# Calculated density and band gap of crystals of space group Cmc2_1

For 15 crystals of space group Cmc2_1, we calculated density and band gap with r2SCAN+D3(BJ), using VASP 6.6.1. The results are given in the following table. Unlike the other columns, the mean atomic mass is taken from the formula and not from the calculations.

```
crystal  density (g/cm³)  band gap (eV)  mean atomic mass (u)
H2O                1.053            6.2                     6
HCl                1.662            6.5                    18
SiP                2.397            1.4                    30
LiSi2N3            3.048            5.8                    18
HBr                3.060            5.3                    40
NaSi2N3            3.218            5.1                    20
BrF3               3.773            2.7                    34
GaInS3             4.194            2.3                    56
AlGaO3             4.913            3.8                    29
HgCl2              5.383            3.2                    90
GaInTe3            5.853            0.8                   113
In2Te5             5.857            1.0                   124
In2Te3             5.972            0.5                   122
HgI2               6.235            2.2                   151
ZrGeTe4            6.257            0.5                   112
```

There is a general tendency for the mean atomic mass to be lower in crystals whose band gap is larger. Against this trend, HgCl2 has a larger band gap than SiP (3.2 eV versus 1.4 eV), and still the mean atomic mass of HgCl2 is higher: 90 u against 30 u. Crystals that contain hydrogen, of which there are 3, show a mean band gap of 6.0 eV, while the other crystals average 2.4 eV.